A table of outward shift of the neighbours and defect formation energy for point defects in crystals that contain carbon

For 9 point defects in crystals that contain carbon, the outward shift of the neighbours and defect formation energy given below were calculated with PET-OMAD-S in UPET.

| crystal | crystal structure | defect | mean outward shift of neighbours (Å) | defect formation energy (eV) |
|---|---|---|---|---|
| Re2C | P6_3/mmc | Re vacancy, cell of 23 atoms | 0.0 | 4.46 |
| Si4SnC5 | R3m | C vacancy (site 2 of 5), cell of 29 atoms | 0.1 | 3.67 |
| Zr4HfCN4 | R-3m | Zr vacancy (next to 6 N), cell of 29 atoms | 0.1 | 3.63 |
| MoSi4C5 | R3m | C-on-Si antisite (site 4 of 4), cell of 40 atoms | -0.2 | 3.22 |
| Si3Ge7C4 | R3m | Ge vacancy (site 3 of 7), cell of 41 atoms | 0.4 | 2.86 |
| Ti2SiC | Pmm2 | Ti vacancy (12-fold site), +0.8% biaxial strain in the (001) plane, cell of 31 atoms | 0.3 | 2.27 |
| NbSiC2 | R3m | C vacancy (next to 1 Nb and 3 Si), cell of 27 atoms | -0.1 | 1.38 |
| TiBeTeC | R3m | Be vacancy, cell of 27 atoms | 0.3 | 0.27 |
| HfTaC2 | R-3m | Hf-on-Ta antisite, cell of 28 atoms | 0.0 | -0.60 |

Ranked by outward shift of the neighbours, the crystals show no orderly sequence in defect formation energy. The defect formation energy ranges from -0.60 eV for the Hf-on-Ta antisite in HfTaC2 to 4.46 eV for the Re vacancy in Re2C. Each defect is neutral, and its energy counts atoms as exchanged with the pure elements.